A table of lattice parameter a and density of states near the Fermi level for crystals of space group I4/m that contain nitrogen

For 6 crystals of space group I4/m that contain nitrogen, the lattice parameter a and density of states near the Fermi level were calculated with PBE in CP2K, and the table gathers the results. The mean atomic mass is not a calculated result. It follows directly from the chemical formula.

```
crystal	a (Å)	DOS within 0.2 eV of the Fermi level (states/eV per atom)	mean atomic mass (u)
ZrTi4N5	6.852	0.43	35
Ta4N5	6.853	0.17	88
Ti5CN4	6.750	0.40	31
Nb4N5	6.911	0.21	49
Hf5CN4	7.186	0.28	96
Sb4N5	7.769	0.29	62
```

Across the table, lattice parameters a run from 6.750 Å for Ti5CN4 to 7.769 Å for Sb4N5. Crystals with a higher mean atomic mass tend to have a larger lattice parameter a as well. One pair that goes against it is Ta4N5 and Nb4N5. Although Ta4N5 has the higher mean atomic mass, 88 u compared with 49 u, its lattice parameter a of 6.853 Å is smaller than the 6.911 Å of Nb4N5.